## Crystals that contain antimony: mean nearest-neighbour distance and Debye temperature

Calculated values of mean nearest-neighbour distance and Debye temperature are tabulated for 11 crystals that contain antimony. The method is MACE-MPA-0+D3(BJ) and the program MACE. The mean atomic mass column is obtained from the formula, not from the calculations.

```
crystal              mean nearest-neighbour distance (Å)  mean atomic mass (u)  elastic Debye temperature (K)
K3Ca2SbO6 (Fddd)                                  2.2528                    35                         477.75
K3Na3Sb2O8 (P2)                                   2.1798                    35                         310.33
BaTaSbO6 (F-43m)                                  2.0908                    60                         541.46
Ba2InSbO6 (P4/mmm)                                2.2010                    61                         450.39
Y2BiSb3Br2O8 (I4mm)                               2.3308                    65                         349.73
Al4GaSb4P (R3m)                                   2.5589                    70                         276.80
Ga6SbAs5 (P3m1)                                   2.4728                    76                         284.31
Cs2BiSbO4 (P1)                                    2.2839                    83                         167.14
Ga2InSb2As (Cm)                                   2.5721                    95                         218.96
InAlSb2 (P-4m2)                                   2.7049                    96                         211.64
GaInSb2 (R3m)                                     2.6994                   107                         201.03
```

At 541.46 K, the Debye temperature of BaTaSbO6 is the highest in the table. That of Cs2BiSbO4, 167.14 K, is the lowest. Where the Debye temperature is higher, the mean atomic mass is mostly lower. Compare Ba2InSbO6 with K3Na3Sb2O8: the Debye temperature is 450.39 K and 310.33 K respectively, so Ba2InSbO6 has the higher Debye temperature, yet its mean atomic mass is higher (61 u against 35 u). The tendency also fails for InAlSb2 and Cs2BiSbO4. Although InAlSb2 has the higher Debye temperature of the two (211.64 K, against 167.14 K for Cs2BiSbO4), its mean atomic mass is higher: 96 u as opposed to 83 u.

Calculations of this kind do not show whether all of these crystals can be made, and some exist only on paper.